## Formation energy, shear modulus, band gap and elastic constant C12 of crystals that contain strontium

Here we look at 7 crystals that contain strontium. For each one, the table gives the formation energy, shear modulus, band gap and elastic constant C12, calculated with GAM using VASP 6.6.1.

| crystal | structure | formation energy (eV/atom) | shear modulus (GPa) | band gap (eV) | C12 (GPa) |
|---|---|---|---|---|---|
| SrCa2Te3 | P-3m1 | -1.28 | 20.20 | 1.76 | 17.39 |
| SrCa2Se3 | P-3m1 | -1.64 | 28.10 | 2.26 | 22.54 |
| SrCa2SbN | P4/mmm | -0.56 | 39.46 | 0.00 | 27.44 |
| SrCa2S3 | P-3m1 | -1.82 | 36.06 | 2.70 | 27.91 |
| Sr2Au2AsP | P-6m2 | -0.55 | 28.72 | 0.00 | 44.89 |
| SrRhAs | P6_3/mmc | -0.47 | 23.69 | 0.00 | 78.04 |
| SrIrAs | P6_3/mmc | -0.33 | 29.10 | 0.00 | 89.93 |

The elastic constant C12 and the formation energy tend to go together here. In most cases, a crystal whose elastic constant C12 is higher also has a formation energy that is higher, although there can be exceptions. One exception is given by SrCa2S3 and SrCa2Te3, with values of elastic constant C12 of 27.91 GPa and 17.39 GPa and values of formation energy of -1.82 eV/atom and -1.28 eV/atom. Here the crystal with the higher elastic constant C12, SrCa2S3, has the lower formation energy. Taking the mean elastic constant C12 over the 4 crystals that contain calcium gives 23.82 GPa. For the remaining crystals, the mean is 70.95 GPa.